Calculated values of maximum shift of a host atom, density of states near the Fermi level and defect formation energy for point defects in crystals that contain tungsten

The table lists the maximum shift of a host atom, density of states near the Fermi level and defect formation energy of 9 point defects in crystals that contain tungsten, calculated with PBEsol in the unnamed plane-wave code.

| crystal | crystal structure | defect | max. shift of a host atom (Å) | DOS within 0.4 eV of the Fermi level (states/eV per atom) | defect formation energy (eV) |
|---|---|---|---|---|---|
| WMo7N8 | Pmm2 | N interstitial, cell of 33 atoms | 0.791 | 0.4 | 3.1 |
| W2C | Pbcn | W interstitial, cell of 25 atoms | 0.757 | 0.5 | 7.8 |
| RuWO4 | P-42_1m | O vacancy (next to 2 Ru and 1 W), cell of 23 atoms | 0.500 | 0.3 | 4.2 |
| Ti3WSi8 | Amm2 | O interstitial, cell of 37 atoms | 0.363 | 0.4 | -0.7 |
| Ti3Al8W | Amm2 | Al vacancy (next to 8 Al, 2 Ti and 2 W), cell of 35 atoms | 0.108 | 0.5 | 1.5 |
| Al2WMo5 | P-4m2 | Mo vacancy (site 1 of 2), cell of 31 atoms | 0.074 | 0.5 | 3.6 |
| Ta2WMoC4 | Amm2 | C vacancy (next to 2 Mo, 3 Ta and 1 W), cell of 23 atoms | 0.041 | 0.5 | 1.4 |
| Ti2WMoH2 | Cm | W-on-Mo antisite, cell of 24 atoms | 0.033 | 0.6 | 0.1 |
| TaWN2 | Pmm2 | Ta-on-W antisite, cell of 32 atoms | 0.016 | 0.4 | -2.1 |

Of the crystals in the table, the W interstitial in W2C has the highest defect formation energy (7.8 eV) and the Ta-on-W antisite in TaWN2 the lowest defect formation energy (-2.1 eV). A higher defect formation energy is, in most cases, accompanied by a larger maximum shift of a host atom.

The trend does not hold for the O vacancy in RuWO4 and the N interstitial in WMo7N8. Although the defect formation energy of the O vacancy in RuWO4 is higher (4.2 eV compared with 3.1 eV), its maximum shift of a host atom is smaller, at 0.500 Å against 0.791 Å. A second exception is found for the Mo vacancy in Al2WMo5 and the O interstitial in Ti3WSi8. The Mo vacancy in Al2WMo5 has the higher defect formation energy of the two (3.6 eV against -0.7 eV), yet its maximum shift of a host atom is smaller than that of the O interstitial in Ti3WSi8 (0.074 Å against 0.363 Å). For the 3 crystals that contain titanium, the mean defect formation energy is 0.3 eV. The remaining crystals average 3.0 eV. The defects are neutral, and their energies refer to atoms exchanged with the pure elements.